In this section I turn to 6 crystals of two elements. Their transverse speed of sound, minimum optical phonon frequency, Young's modulus and c-axis thermal expansion coefficient at 300 K, as listed below, come from calculations with PBEsol that I carried out in VASP.

| crystal | structure | transverse speed of sound (km/s) | min. optical phonon at Γ (cm⁻¹) | Young's modulus (GPa) | c-axis thermal expansion coefficient at 300 K (×10⁻⁶/K) |
|---|---|---|---|---|---|
| Li3Al2 | R-3m | 4.8 | 210 | 83 | 30 |
| Al2Cu | I4/mcm | 3.1 | 146 | 115 | 20 |
| CaPt5 | P6/mmm | 2.3 | 52 | 221 | 9 |
| CrSi2 | P6_222 | 5.7 | 205 | 397 | 6 |
| MoP | NiAs type | 4.6 | 179 | 383 | 6 |
| TaN | I4_1md | 4.2 | 168 | 649 | 4 |

There is a tendency, though not a strict one, for the minimum optical phonon frequency to increase with the transverse speed of sound. A counterexample: CrSi2 (transverse speed of sound 5.7 km/s, minimum optical phonon frequency 205 cm⁻¹) and Li3Al2 (transverse speed of sound 4.8 km/s, minimum optical phonon frequency 210 cm⁻¹). The transverse speed of sound of CrSi2 is higher, yet its minimum optical phonon frequency is lower.